# Calculated Poisson's ratio, lattice parameter a and transverse speed of sound for crystals with the fcc structure

This table gives 6 crystals with the fcc structure with their Poisson's ratio, lattice parameter a and transverse speed of sound, calculated in LAMMPS 22 Jul 2025 with EAM.

| crystal | Poisson's ratio | a (Å) | transverse speed of sound (km/s) |
|---|---|---|---|
| Pb | 0.4520 | 4.9493 | 0.7 |
| Zr | 0.3612 | 4.5317 | 2.1 |
| Cu | 0.3441 | 3.6149 | 2.3 |
| Co | 0.3472 | 3.5486 | 2.6 |
| Re | 0.3104 | 3.8967 | 2.8 |
| Ru | 0.2361 | 3.8541 | 4.2 |

Pb has the highest Poisson's ratio at 0.4520. Ru has the lowest Poisson's ratio at 0.2361. On the whole, Poisson's ratio runs against transverse speed of sound: the higher the transverse speed of sound, the lower the Poisson's ratio, with exceptions. One exception: the transverse speed of sound of Co is higher than that of Cu, 2.6 km/s against 2.3 km/s, yet its Poisson's ratio, 0.3472, is higher than 0.3441.